**Debye temperature, mean nearest-neighbour distance and density of crystals of space group Amm2: Calculated Values**

The table lists the Debye temperature, mean nearest-neighbour distance and density of 7 crystals of space group Amm2, calculated with PET-OMat-S in UPET 0.3.1.

```
crystal	elastic Debye temperature (K)	mean nearest-neighbour distance (Å)	density (g/cm³)
ZrWSi2Ge2	441.6	2.7423	8.29
In7Au4Bi	135.6	2.8846	9.71
TiAl2CoNi2	494.6	2.4436	6.09
Ni3Ru7	474.8	2.5804	11.31
Co4Ru2WMo	474.8	2.5557	11.97
Mn3FeCo4B4	641.7	2.1235	7.85
ThLa2Cd3Ir3	191.7	2.9205	11.30
```

Mn3FeCo4B4 has the highest Debye temperature, 641.7 K, while In7Au4Bi has the lowest, 135.6 K. As the mean nearest-neighbour distance increases, the Debye temperature mostly decreases.

Compare ThLa2Cd3Ir3 with In7Au4Bi: the mean nearest-neighbour distance is 2.9205 Å against 2.8846 Å, while the Debye temperature is 191.7 K against 135.6 K, so ThLa2Cd3Ir3 has the higher Debye temperature despite the larger mean nearest-neighbour distance. For the rest of the table the mean Debye temperature is 310.9 K, compared with 537.0 K for the 3 crystals that contain cobalt.